Below are density of states near the Fermi level, mean nearest-neighbour distance and surface energy of 7 films that contain hafnium. All values were calculated in the unnamed plane-wave code with PBEsol.

```
crystal           crystal structure    film  DOS within 0.2 eV of the Fermi level (states/eV per atom)  mean nearest-neighbour distance (Å)  surface energy (J/m²)
HfCu2P2(10-11)                P-3m1   8.6 Å                                                        0.4                                 2.32                   1.85
Hf2Ta3(001)                    C2/m   8.7 Å                                                        1.2                                 2.74                   2.26
Hf2NbVN4(010)                    Cm   6.2 Å                                                        0.5                                 2.03                   2.75
HfTiNbN3(11-20)                P3m1   4.6 Å                                                        0.6                                 2.09                   2.85
Hf2TiN3(100)                 P2_1/m   5.4 Å                                                        0.5                                 2.01                   2.95
HfN(10-10)                NiAs type  13.5 Å                                                        0.3                                 2.22                   2.40
Hf2Ti2C3N(11-20)               R-3m   7.9 Å                                                        0.3                                 2.12                   3.44
```

At 2.74 Å, the mean nearest-neighbour distance of Hf2Ta3(001) is the largest mean nearest-neighbour distance in the table. At 2.01 Å, that of Hf2TiN3(100) is the smallest mean nearest-neighbour distance. A higher surface energy tends to go with a smaller mean nearest-neighbour distance, with some exceptions. The trend does not hold for Hf2Ti2C3N(11-20) and Hf2NbVN4(010). Hf2Ti2C3N(11-20) has the higher surface energy, 3.44 J/m² against 2.75 J/m², but its mean nearest-neighbour distance is larger, 2.12 Å against 2.03 Å.